### Computed values for point defects in crystals that contain sodium: maximum atomic spin moment and maximum gap near the Fermi level

Below, the maximum atomic spin moment and maximum gap near the Fermi level of 13 point defects in crystals that contain sodium are shown. These values were obtained from HSE06 calculations in VASP. Before these calculations, the structures had been relaxed with PBEsol.

```
crystal,crystal structure,defect,max. spin moment of an atom (μB),max. gap near the Fermi level (eV)
Na6ICl5,Cmmm,"Na vacancy (site 1 of 4), cell of 23 atoms",0.25,5.20
NaLi2H3,P-3m1,"Ca-doped, cell of 54 atoms",0.19,4.35
NaI,rock salt,25% Te,0.46,3.60
NaHF2,R-3m,"Pt-doped, cell of 32 atoms",0.87,3.44
Na2WO4,spinel,"W vacancy, cell of 55 atoms",1.28,3.35
NaScO2,R-3m,"Cd-doped, +4.5% biaxial strain in the (0001) plane, cell of 28 atoms",0.31,3.35
NaCoF4,Cmmm,25% O,2.04,2.93
NaCrO2,R-3m,"F-doped, cell of 28 atoms",3.16,2.67
NaAgBr2,R-3m,"Se-doped, cell of 28 atoms",0.32,2.34
NaS,P6_3/mmc,"P-doped, +1% biaxial strain in the (0001) plane, cell of 32 atoms",0.28,1.31
Na3AlP2,Ibam,"Al vacancy, cell of 23 atoms",0.30,1.01
Na2PdC2,P-3m1,"16.7% B, −1.2% biaxial strain in the (0001) plane",0.24,0.82
Na3LiS4,P3m1,12.5% N,0.52,0.24
```

Of all entries, the maximum gap near the Fermi level of the Na vacancy in Na6ICl5 is largest (5.20 eV). That of Na3LiS4 with 12.5% N is smallest (0.24 eV). The maximum atomic spin moment and the maximum gap near the Fermi level are not related in any clear way here.